### Crystals that contain silver: calculated Fermi velocity, volume per atom, formation energy and maximum zone-centre phonon frequency without LO shift

This table summarises the Fermi velocity, volume per atom, formation energy and maximum zone-centre phonon frequency without LO shift of 9 crystals that contain silver. Each value comes from a PBE calculation run in VASP.

| crystal | structure | mean Fermi velocity (×10⁵ m/s) | volume per atom (Å³) | formation energy (eV/atom) | max. phonon at Γ, no LO shift (cm⁻¹) |
|---|---|---|---|---|---|
| TiAl2Ag | Heusler | 2.884 | 16.47 | -0.0744 | 279 |
| AlNiAgRu | F-43m | 2.556 | 14.11 | 0.0217 | 257 |
| MgAg3 | Cmmm | 11.147 | 18.14 | -0.1264 | 211 |
| Sc2AgAu | Heusler | 3.974 | 19.96 | -0.5607 | 205 |
| AgS | zinc blende | 4.562 | 23.08 | 0.1531 | 193 |
| CuAgSn2 | P-3m1 | 10.235 | 21.64 | 0.0005 | 182 |
| In2NiAg | F-43m | 6.963 | 18.75 | 0.1947 | 141 |
| CuAgO | half-Heusler | 1.243 | 13.90 | 0.2127 | 110 |
| AgAuO | half-Heusler | 1.405 | 16.39 | 0.4531 | 76 |

At 279 cm⁻¹, the maximum zone-centre phonon frequency without LO shift of TiAl2Ag is the highest in the set. At the other end, AgAuO has a maximum zone-centre phonon frequency without LO shift of 76 cm⁻¹. There is a broad tendency for a higher formation energy to go with a lower maximum zone-centre phonon frequency without LO shift. For TiAl2Ag and Sc2AgAu the pattern is reversed: TiAl2Ag has the higher formation energy (-0.0744 eV/atom vs -0.5607 eV/atom) but the higher maximum zone-centre phonon frequency without LO shift (279 cm⁻¹ vs 205 cm⁻¹).